## Calculated Fermi velocities of crystals that contain aluminium

For 17 crystals that contain aluminium, the table gives the Fermi velocities as obtained from PBE+D3(BJ) calculations carried out with CP2K. The mean atomic mass in the table is not a result of the calculations but follows directly from the chemical formula.

<table>
<tr><th>crystal</th><th>structure</th><th>mean Fermi velocity (×10⁵ m/s)</th><th>mean atomic mass (u)</th></tr>
<tr><td>BaAlGa</td><td>P-6m2</td><td>3.1</td><td>78.01</td></tr>
<tr><td>AlCuSeO</td><td>Pmm2</td><td>3.8</td><td>46.37</td></tr>
<tr><td>AlBSbAs</td><td>R3m</td><td>4.1</td><td>58.62</td></tr>
<tr><td>BaAlSi</td><td>P-6m2</td><td>4.9</td><td>64.13</td></tr>
<tr><td>NaAlSeO</td><td>Pmm2</td><td>5.3</td><td>36.24</td></tr>
<tr><td>AlAuSeO</td><td>Pmm2</td><td>5.4</td><td>79.73</td></tr>
<tr><td>AlP</td><td>NiAs type</td><td>5.9</td><td>28.98</td></tr>
<tr><td>AlP</td><td>rock salt</td><td>6.5</td><td>28.98</td></tr>
<tr><td>AlAs</td><td>NiAs type</td><td>6.7</td><td>50.95</td></tr>
<tr><td>GaAlAs2</td><td>R-3m</td><td>7.3</td><td>61.64</td></tr>
<tr><td>AlGaSbN</td><td>Pmm2</td><td>7.7</td><td>58.12</td></tr>
<tr><td>GaAlSb2</td><td>R-3m</td><td>8.7</td><td>85.06</td></tr>
<tr><td>Al2Cu</td><td>Immm</td><td>10.6</td><td>39.17</td></tr>
<tr><td>Al3Ag</td><td>C2/m</td><td>11.2</td><td>47.20</td></tr>
<tr><td>Al3Sb</td><td>I4/mmm</td><td>12.0</td><td>50.68</td></tr>
<tr><td>Al3Cu</td><td>I4/mmm</td><td>12.8</td><td>36.12</td></tr>
<tr><td>Al3In</td><td>I4/mmm</td><td>14.3</td><td>48.94</td></tr>
</table>

If the crystals are sorted by Fermi velocity, their mean atomic mass shows no clear pattern. The Fermi velocity ranges from 3.1 ×10⁵ m/s for BaAlGa to 14.3 ×10⁵ m/s for Al3In.